## Calculated band gaps of crystals that contain oxygen

Calculations with HSE06+D3(BJ) in VASP have given us the band gaps of 13 crystals that contain oxygen, which are set out in the table below. The geometries entering these calculations come from an earlier relaxation with PBE. We list the mean atomic mass only for reference, since it follows from the chemical formula and not from the calculations.

```
crystal,structure,mean atomic mass (u),band gap (eV)
Ag2O,Pn-3m,77.25,1.1
ZnCdO2,P3m1,52.45,1.2
Zn2CdO3,P3m1,48.53,1.5
InCuO2,R-3m,52.59,1.6
Cu2O,Pn-3m,47.70,2.0
Cs6Br4O,R-3c,103.01,2.9
MgZn3O4,Cm,35.56,2.9
CdHgC2O6,R-3,43.30,3.1
SnSiO4,Pmn2_1,35.13,3.5
Si3GeO8,Cmmm,23.74,5.6
Si2GeO6,C222,24.98,6.2
Mg2SiO4,spinel,20.10,6.6
SiO2,I-42d,20.03,7.5
```

The band gap ranges from 1.1 eV for Ag2O up to 7.5 eV for SiO2. On the whole, crystals with a larger band gap tend to have a lower mean atomic mass, although the trend is not without exceptions.

The comparison between Cs6Br4O and Zn2CdO3 runs the other way. Although the band gap of Cs6Br4O is larger, at 2.9 eV against 1.5 eV, its mean atomic mass is higher, at 103.01 u against 48.53 u. The mean band gap of the 5 crystals that contain silicon is 5.9 eV. The crystals that remain have a mean band gap of 2.0 eV.